The table holds calculated change in volume per atom and substitution energy. It covers 9 point defects in crystals that contain cadmium. The method is SevenNet-0+D3(BJ), and the program is SevenNet.

\begin{tabular}{lrrrr}
\hline
crystal & crystal structure & defect & change in volume (\%) & substitution energy (eV) \\
\hline
CdCl2 & R-3m & Zn-doped, cell of 36 atoms & -1.155 & 0.11 \\
Al2CdS4 & I-4 & Si-doped, cell of 35 atoms & -0.647 & 1.23 \\
ZnCdTe2 & P3m1 & Al-doped, cell of 36 atoms & 0.200 & 0.04 \\
Zn3CdSe4 & Pmm2 & Br-doped, +1.2\% biaxial strain in the (100) plane, cell of 32 atoms & 0.607 & -0.23 \\
Cd8Se3S5 & P3m1 & I-doped, cell of 48 atoms & 1.476 & 0.04 \\
ZnCd3Se4 & P-43m & Hg-doped, cell of 32 atoms & 1.665 & 0.98 \\
CdP2 & Pna2\_1 & Pb-doped, cell of 24 atoms & 2.817 & 1.29 \\
ZnCdSiO4 & I2\_12\_12\_1 & P-doped, cell of 28 atoms & 3.327 & 4.50 \\
Mg6ZnCdO8 & P4/mmm & P-doped, cell of 32 atoms & 7.918 & 6.74 \\
\hline
\end{tabular}

The change in volume per atom ranges from -1.155 % for Zn-doped CdCl2 to 7.918 % for P-doped Mg6ZnCdO8. A larger change in volume per atom tends to go with a higher substitution energy. Br-doped Zn3CdSe4 and Zn-doped CdCl2 run against this tendency. The change in volume per atom of Br-doped Zn3CdSe4 is larger, at 0.607 % against -1.155 %. Yet its substitution energy is lower, at -0.23 eV against 0.11 eV.